Calculated volume per atom and electron–phonon coupling constant of crystals that contain tungsten

This entry collects calculated values of the volume per atom and electron–phonon coupling constant for 10 crystals that contain tungsten. All calculations were carried out in the unnamed code at the PBEsol level.

```
crystal    structure  volume per atom (Å³)  electron–phonon coupling λ
TaW2MoC4        Pmm2                10.492                       0.347
TaWSi2Ge2       Cmmm                14.599                       0.226
Rh2WMo        P4/mmm                14.350                       0.336
TaWN            P3m1                12.637                       1.653
TiW2       CdI2 type                15.604                       0.464
TaW        CsCl type                16.517                       0.406
Ta2W3           R-3m                16.351                       0.174
TaVRuW         F-43m                14.801                       0.266
WMo3            P2/m                15.424                       0.380
VWSi2Ge2      P4/mmm                13.748                       0.174
```

For this set of crystals, knowing the electron–phonon coupling constant gives little indication of the volume per atom.